Calculated defect formation energy and gap between filled and empty levels of point defects in crystals that contain tellurium

We report calculated defect formation energy and gap between filled and empty levels for 7 point defects in crystals that contain tellurium. Calculations used rev-vdW-DF2 in Quantum ESPRESSO 7.5.

| crystal | crystal structure | defect | defect formation energy (eV) | gap between filled and empty levels (eV) |
|---|---|---|---|---|
| WTe2 | P6_3/mmc | W interstitial, cell of 25 atoms | 3.363 | 0.00 |
| WMo3Te6Se2 | P3m1 | Te vacancy (site 3 of 6), cell of 35 atoms | 2.525 | 0.03 |
| Mo2Te2SeS | P3m1 | Te vacancy (site 4 of 4), cell of 35 atoms | 2.009 | 0.00 |
| SnBiSbTe4 | R3m | Bi-on-Sn antisite, cell of 28 atoms | 0.664 | 0.00 |
| Sb4Te2Se3S | Cm | Se-on-Te antisite (site 2 of 2), cell of 30 atoms | -0.179 | 0.39 |
| W4Te7Se | Pm | Se-on-Te antisite (site 4 of 7), cell of 24 atoms | -0.743 | 0.74 |
| W2TeSe3 | P3m1 | Se-on-Te antisite (site 1 of 2), cell of 36 atoms | -0.959 | 0.69 |

The data show a general trend of gap between filled and empty levels falling with increasing defect formation energy. For the Te vacancy in WMo3Te6Se2 and the Bi-on-Sn antisite in SnBiSbTe4 the trend does not hold: the Te vacancy in WMo3Te6Se2 has the higher defect formation energy (2.525 eV, 0.664 eV for the Bi-on-Sn antisite in SnBiSbTe4), and its gap between filled and empty levels of 0.03 eV is larger than the 0.00 eV of the Bi-on-Sn antisite in SnBiSbTe4.

All defects are neutral, and their energies refer to exchange of atoms with the pure elements.